**Crystals that contain sulfur, calculated band gap and formation energy**

Values of band gap and formation energy are given for 21 crystals that contain sulfur. All were obtained from PBEsol calculations performed with VASP 6.6.1.

```
crystal             band gap (eV)  formation energy (eV/atom)
Mg4Se3S (Pm-3m)              1.89                       -1.31
Mg2ZnCdTeSO2 (Pm)            0.00                       -1.26
Hf3TiS8 (Cmmm)               0.00                       -1.20
MgZnAl4S8 (F-43m)            2.41                       -1.15
Mg2CdSeS2 (Cmc2_1)           2.28                       -1.11
Mg4Te2SeS (C2/m)             0.39                       -1.05
K3SbS3 (R3c)                 2.55                       -0.97
V2SeS (P-6m2)                0.00                       -0.80
ZnBeGaCuS4 (I-4)             1.97                       -0.78
NaSnS2 (Imma)                0.00                       -0.74
BeCd3Se2S2 (P3m1)            0.84                       -0.60
Cd5Se2S3 (Cm)                0.72                       -0.59
Zn2CdHgSe2S2 (Pm)            0.35                       -0.53
CdZnS2 (P-6m2)               0.53                       -0.52
PbPS3 (P2_1/c)               2.10                       -0.46
SiPbS3 (R3c)                 1.39                       -0.44
PdAsS (P2_13)                0.00                       -0.42
CdCu2GeS4 (P1)               0.25                       -0.42
HgSnPb3S5 (I4mm)             0.00                       -0.42
Hg2Pb3SeS4 (R3m)             0.00                       -0.35
BeS3 (P-42_1m)               1.81                       -0.14
```

The formation energy is highest for BeS3, at -0.14 eV/atom, and lowest for Mg4Se3S, at -1.31 eV/atom. The values show no systematic dependence of the formation energy on the band gap. Among the crystals, the 5 that contain magnesium average -1.18 eV/atom in formation energy, against -0.59 eV/atom for the remainder. Compared with measurement, the band gaps from PBEsol are typically too small.